Calculated band gaps of crystals of space group P3m1

This table contains band gaps of 8 crystals of space group P3m1, computed at the vdW-DF-C09 level with SIESTA. All structures had previously been relaxed using PBE. The mean atomic mass is derived from the chemical formula rather than from the calculations.

```
crystal,mean atomic mass (u),band gap (eV)
AlGaInAs3,73,0.00
Si2SnC3,35,1.15
ScAlBN3,21,2.13
HfTaNbC3,81,0.00
Al2AsP,40,1.71
TiCu,56,0.00
MgZnCdO3,42,0.54
Sc3Al2BN6,24,2.65
```

In general, the mean atomic mass is lower where the band gap is larger. Not all crystals follow this pattern. For Al2AsP, the band gap is 1.71 eV and thus larger than the 1.15 eV of Si2SnC3, while the mean atomic mass of Al2AsP (40 u) is higher than that of Si2SnC3 (35 u).